Calculations with PBEsol in VASP gave the maximum zone-centre phonon frequency without LO shift and mean nearest-neighbour distance shown here. The set covers 8 crystals of space group P2/m. Calculations of this kind do not show whether all of these crystals can be made. Some of them exist only on paper.

```
crystal     max. phonon at Γ, no LO shift (cm⁻¹)  mean nearest-neighbour distance (Å)
ZrVMo2                                    270.19                               2.6631
NiMo3                                     248.89                               2.5899
CaMgZn4As4                                232.58                               2.5670
Mn2CoNi                                   318.83                               2.4179
Sc2GaInN4                                 648.35                               2.2110
Y2ScBN4                                   693.32                               2.0886
GeSn3O8                                   755.75                               1.9921
Hf2TiGeO8                                 799.46                               1.9572
```

A higher maximum zone-centre phonon frequency without LO shift usually goes with a smaller mean nearest-neighbour distance in this table. ZrVMo2 goes against this. Its maximum zone-centre phonon frequency without LO shift is higher than that of CaMgZn4As4 (270.19 cm⁻¹ against 232.58 cm⁻¹). Yet its mean nearest-neighbour distance is larger (2.6631 Å against 2.5670 Å). Top of the range in mean nearest-neighbour distance: ZrVMo2, 2.6631 Å. Bottom: Hf2TiGeO8, 1.9572 Å.